**Calculated values: volume per atom, Young's modulus and density of crystals that contain nickel**

Calculations with PET-OMat-S in UPET supplied the volume per atom, Young's modulus and density of the 9 crystals that contain nickel shown in the table.

| crystal | volume per atom (Å³) | Young's modulus (GPa) | density (g/cm³) |
|---|---|---|---|
| MnFe2Ni12Pt (R-3m) | 11.4 | 234 | 9.714 |
| Al5CoNi3Ru (Amm2) | 12.3 | 194 | 6.363 |
| Fe2NiBi3S8 (R3m) | 22.4 | 59 | 5.577 |
| NiBiP (Pca2_1) | 18.5 | 75 | 8.924 |
| Ta8Ni3Pt (Ibam) | 16.2 | 212 | 15.563 |
| Fe2CoNi (P2/m) | 11.3 | 172 | 8.393 |
| Ni4Bi3AsP4 (P1) | 17.6 | 98 | 8.346 |
| TbNiSb (half-Heusler) | 21.5 | 149 | 8.731 |
| Ni3Rh5 (Cmm2) | 13.0 | 281 | 11.062 |

Where the Young's modulus is higher, the volume per atom is usually smaller. Ni3Rh5 has a higher Young's modulus than Fe2CoNi (281 GPa against 172 GPa), yet its volume per atom is larger, at 13.0 Å³ against 11.3 Å³. The Young's modulus ranges from 59 GPa for Fe2NiBi3S8 to 281 GPa for Ni3Rh5.